### Surface energy and density of states near the Fermi level across films that contain lithium

Here we have 10 films that contain lithium, and for each one the table lists the surface energy and density of states near the Fermi level, all calculated with LDA in VASP.

| crystal | crystal structure | film | surface energy (J/m²) | DOS within 0.2 eV of the Fermi level (states/eV per atom) |
|---|---|---|---|---|
| Li2CuO2(010) | Immm | 5.4 Å | 0.8 | 0.19 |
| Li2FeNiO4(100) | I-4m2 | 3.9 Å | 0.9 | 0.46 |
| LiInO(110) | P4/mmm | 6.2 Å | 0.6 | 0.18 |
| LiAg2(001) | P2/m | 13.5 Å | 0.9 | 0.31 |
| LiFeS2(10-10) | P-3m1 | 11.6 Å | 0.6 | 0.53 |
| LiHg3(0001) | P6_3/mmc | 7.1 Å | 0.6 | 0.41 |
| LiZn(001) | Fd-3m | 8.9 Å | 1.1 | 0.39 |
| Li3Sb(111) | Cu3Au type | 11.8 Å | 0.5 | 0.41 |
| LiCu2Sn(10-10) | P6_3/mmc | 10.9 Å | 1.7 | 0.35 |
| LiMg2Sn(010) | Cm | 8.1 Å | 0.6 | 0.22 |

There is no obvious connection in this table between the density of states near the Fermi level of a crystal and its surface energy. Of all the crystals here, LiFeS2(10-10) gives the highest density of states near the Fermi level, 0.53 states/eV per atom, and LiInO(110) the lowest density of states near the Fermi level, 0.18 states/eV per atom.